**Point defects in crystals that contain nickel: calculated defect formation energy and density of states near the Fermi level**

For 10 point defects in crystals that contain nickel, the table reports the defect formation energy and density of states near the Fermi level. All entries come from PBEsol calculations that we run in GPAW.

| crystal | crystal structure | defect | defect formation energy (eV) | DOS within 0.4 eV of the Fermi level (states/eV per atom) |
|---|---|---|---|---|
| Ni4As3Se5 | R3 | As-on-Ni antisite (next to 3 As and 3 Se), cell of 24 atoms | 1.71 | 0.502 |
| NiCuSi | half-Heusler | Cu-on-Ni antisite, cell of 24 atoms | 0.67 | 0.440 |
| TiCoNiSi6 | P3m1 | Co-on-Ni antisite, cell of 36 atoms | -0.33 | 0.295 |
| NiH | rock salt | B interstitial, cell of 33 atoms | 1.11 | 0.360 |
| NiIrAs | P4/nmm | Ir-on-As antisite, cell of 24 atoms | 3.10 | 0.703 |
| Al2Ni | I4/mmm | C interstitial, cell of 28 atoms | 3.54 | 0.334 |
| NiSi2 | fluorite | Ni vacancy, cell of 23 atoms | 2.39 | 0.286 |
| MnNi2Si | Heusler | Ni vacancy, cell of 31 atoms | 0.65 | 0.663 |
| NiSe2 | Pa-3 | Ni-on-Se antisite, cell of 24 atoms | 1.16 | 0.692 |
| NiMoP2 | P6_3/mmc | Ni interstitial, cell of 33 atoms | 1.05 | 0.337 |

The table spans defect formation energy values between -0.33 eV, for the Co-on-Ni antisite in TiCoNiSi6, and 3.54 eV, for the C interstitial in Al2Ni. In this set, the defect formation energy does not follow the density of states near the Fermi level in any evident way.